Below, 7 films with (110) faces are compared by their work function and surface energy. Every entry is a calculated result, obtained with PBE in VASP.

```
crystal     crystal structure    film  work function (eV)  surface energy (J/m²)
IrRu(110)              P4/mmm   9.6 Å                5.22                   3.09
WMo(110)               P4/mmm   9.0 Å                4.76                   3.04
Mo(110)                   bcc  11.2 Å                4.48                   2.84
WMo3(110)              P4/mmm   4.5 Å                4.43                   2.77
AuSn4(110)               Ccce  11.6 Å                4.11                   0.41
ZrN(110)            rock salt   9.7 Å                2.77                   2.50
CsRb(110)           CsCl type  12.2 Å                2.15                   0.07
```

Where the work function is larger, the surface energy is mostly higher too. The tendency does not hold for AuSn4(110) and ZrN(110): AuSn4(110) has the larger work function, 4.11 eV against 2.77 eV, but a lower surface energy, 0.41 J/m² against 2.50 J/m². The surface energy ranges from 0.07 J/m² for CsRb(110) to 3.09 J/m² for IrRu(110).